Table of density, transverse speed of sound and elastic constant C44: crystals of space group P3m1

Listed below are 9 crystals of space group P3m1 together with their density, transverse speed of sound and elastic constant C44. The values come from MACE-MPA-0 calculations performed in MACE.

| crystal | density (g/cm³) | transverse speed of sound (km/s) | C44 (GPa) |
|---|---|---|---|
| ZnHgTeSe | 6.494 | 1.5 | 13.5 |
| AlGaBi2 | 6.471 | 1.6 | 15.7 |
| Al2Ga6SbAs7 | 4.773 | 2.5 | 25.6 |
| FeMoSbP | 8.087 | 2.6 | 74.6 |
| Si2Ge2SnC | 4.610 | 2.7 | 28.3 |
| AlGa2As2P | 4.260 | 3.0 | 33.8 |
| FeMoAsP | 7.681 | 3.5 | 168.4 |
| ZrNb2WN4 | 9.709 | 3.7 | 133.9 |
| Al3P2N | 2.529 | 3.9 | 36.3 |

Taken as a whole, the entries with a higher transverse speed of sound also show a higher elastic constant C44 in most cases. One departure concerns AlGa2As2P and FeMoSbP. The transverse speed of sound is 3.0 km/s for AlGa2As2P and 2.6 km/s for FeMoSbP, while the elastic constant C44 is 33.8 GPa and 74.6 GPa respectively, so the elastic constant C44 of AlGa2As2P is lower despite the higher transverse speed of sound.

A further exception is Al3P2N compared with FeMoAsP: the transverse speed of sound of Al3P2N is higher (3.9 km/s against 3.5 km/s), yet its elastic constant C44 is lower (36.3 GPa against 168.4 GPa). Of the crystals in the table, 4 contain aluminium. Their mean elastic constant C44 is 27.8 GPa, while that of the rest is 83.7 GPa. Of all entries, FeMoAsP shows the highest elastic constant C44 (168.4 GPa). At the other end stands ZnHgTeSe, with 13.5 GPa.